### Calculated defect formation energy and density of states near the Fermi level for point defects in crystals that contain sodium

I calculated the defect formation energy and density of states near the Fermi level of 8 point defects in crystals that contain sodium with r2SCAN, using GPAW, and the values are collected in the table below.

```
crystal     crystal structure                                       defect  defect formation energy (eV)  DOS within 0.4 eV of the Fermi level (states/eV per atom)
Na2Li4HgPb             P4/mmm          Na-on-Pb antisite, cell of 32 atoms                          1.76                                                        0.4
NaPt3B                 P6/mmm  Na vacancy (14-fold site), cell of 29 atoms                          1.63                                                        0.3
NaAg2             cubic Laves                 Na vacancy, cell of 23 atoms                          0.92                                                        0.3
NaAu2             cubic Laves                 Na vacancy, cell of 23 atoms                          1.47                                                        0.2
Na3InO2                  Pmmm                 In vacancy, cell of 23 atoms                          0.68                                                        0.2
Na2H                CdI2 type                  H vacancy, cell of 26 atoms                          0.60                                                        0.2
Na5Cd2As3              I4/mmm            Na interstitial, cell of 31 atoms                          0.62                                                        0.1
NaAlSi                 P4/nmm          Si-on-Al antisite, cell of 24 atoms                          0.84                                                        0.1
```

Where the defect formation energy is higher, the density of states near the Fermi level is mostly higher as well. I'd point out the Si-on-Al antisite in NaAlSi and the H vacancy in Na2H as a counterexample. The Si-on-Al antisite in NaAlSi has a defect formation energy of 0.84 eV and the H vacancy in Na2H one of 0.60 eV, while their densities of states near the Fermi level are 0.1 states/eV per atom and 0.2 states/eV per atom, so the density of states near the Fermi level of the Si-on-Al antisite in NaAlSi is lower. The spread in defect formation energy is set by the Na-on-Pb antisite in Na2Li4HgPb, at 1.76 eV, and the H vacancy in Na2H, at 0.60 eV. The defects are neutral, and their energies are for atoms exchanged with the pure elements.